## Table of volume per atom and formation energy for crystals that contain hafnium

Listed here are 6 crystals that contain hafnium together with their volume per atom and formation energy. All values were obtained from MACE-MPA-0 calculations carried out in MACE 0.3.16.

```
crystal     structure  volume per atom (Å³)  formation energy (eV/atom)
CaHfSi2          Amm2                  19.3                     -0.4841
Hf4SnO10         C2/m                  11.0                     -3.2386
Hf3SiO8          Immm                  11.5                     -3.3702
ZrHfPb2O6       Fm-3m                  14.6                     -2.6228
HfSi5Ge3C3       P3m1                  15.0                      0.0675
Zr2HfTiO8        Immm                  12.5                     -3.4339
```

Across the table, the volume per atom is usually larger where the formation energy is higher. Compared with Zr2HfTiO8, Hf4SnO10 has a higher formation energy (-3.2386 eV/atom versus -3.4339 eV/atom) but a smaller volume per atom (11.0 Å³ versus 12.5 Å³), contrary to the general pattern. A mean volume per atom of 15.3 Å³ is found for the 3 crystals that contain silicon, against 12.7 Å³ for all others in the table.